Calculated density of states near the Fermi level and volume per atom for crystals of space group P4/mmm that contain oxygen

Listed below are 16 crystals of space group P4/mmm that contain oxygen with their density of states near the Fermi level and volume per atom, all calculated in VASP with r2SCAN. These calculations say nothing about whether every crystal listed can be made, and some are known only on paper.

| crystal | DOS within 0.2 eV of the Fermi level (states/eV per atom) | volume per atom (Å³) |
|---|---|---|
| Ca2TiNbO6 | 0.194 | 12.178 |
| Ba2VInO6 | 0.078 | 13.671 |
| ReMoO6 | 0.160 | 13.487 |
| CaCuO2 | 0.173 | 11.707 |
| Ba2TiTaO6 | 0.231 | 13.334 |
| K2TiMoO6 | 0.092 | 12.073 |
| Mg2ZnHgO4 | 0.085 | 11.208 |
| NaCdO2 | 0.947 | 12.124 |
| NaLaRu2O6 | 0.193 | 12.038 |
| MgTiIn2O6 | 0.164 | 11.371 |
| Sr2HfNbO6 | 0.243 | 13.514 |
| BaSrPb2O6 | 0.173 | 15.546 |
| SrHfTi2O6 | 0.453 | 11.518 |
| TaSnPb2O6 | 0.363 | 13.803 |
| Sr2FeBiO6 | 0.102 | 13.597 |
| Ba2TiVO6 | 0.187 | 12.495 |

No clear link between the density of states near the Fermi level and the volume per atom appears in these data. Crystals that contain barium, 4 in number, average 13.761 Å³ in volume per atom. The remaining ones average 12.385 Å³. The volume per atom ranges from 11.208 Å³ for Mg2ZnHgO4 to 15.546 Å³ for BaSrPb2O6.